**Table of maximum zone-centre phonon frequency without LO shift, mean nearest-neighbour distance, Debye temperature and minimum optical phonon frequency for crystals that contain chlorine**

Below you find the maximum zone-centre phonon frequency without LO shift, mean nearest-neighbour distance, Debye temperature and minimum optical phonon frequency for 6 crystals that contain chlorine. The numbers are calculated values. We used rev-vdW-DF2 in CP2K.

```
crystal	structure	max. phonon at Γ, no LO shift (cm⁻¹)	mean nearest-neighbour distance (Å)	elastic Debye temperature (K)	min. optical phonon at Γ (cm⁻¹)
Rb2Sr2I3Cl3	Pmmm	262.84	3.183	153.64	-42.7
Rb2Ge2I3Cl3	Pmmm	145.63	2.954	180.22	-147.8
SrCaAsCl	Pmmm	231.14	2.923	302.98	50.8
Rb2Ca2BrCl5	Cmmm	284.16	2.894	240.16	-47.7
K2CuAsCl6	Fm-3m	283.40	2.679	261.21	-49.0
K2CuPCl6	Fm-3m	276.14	2.653	283.54	-41.4
```

In most cases a larger mean nearest-neighbour distance goes with a lower Debye temperature. Compare SrCaAsCl with K2CuAsCl6. The mean nearest-neighbour distance is 2.923 Å for SrCaAsCl and 2.679 Å for K2CuAsCl6. By the tendency, you would expect the opposite of what we find: the Debye temperature of SrCaAsCl is higher, 302.98 K against 261.21 K. The mean Debye temperature is 191.34 K for the 3 crystals that contain rubidium. It is 282.58 K for all the others. SrCaAsCl has the highest Debye temperature in the table, at 302.98 K. Rb2Sr2I3Cl3 has the lowest Debye temperature, at 153.64 K. How should we read a negative phonon frequency? By convention it marks an imaginary frequency. So a negative entry in this table means the structure is unstable in its present form.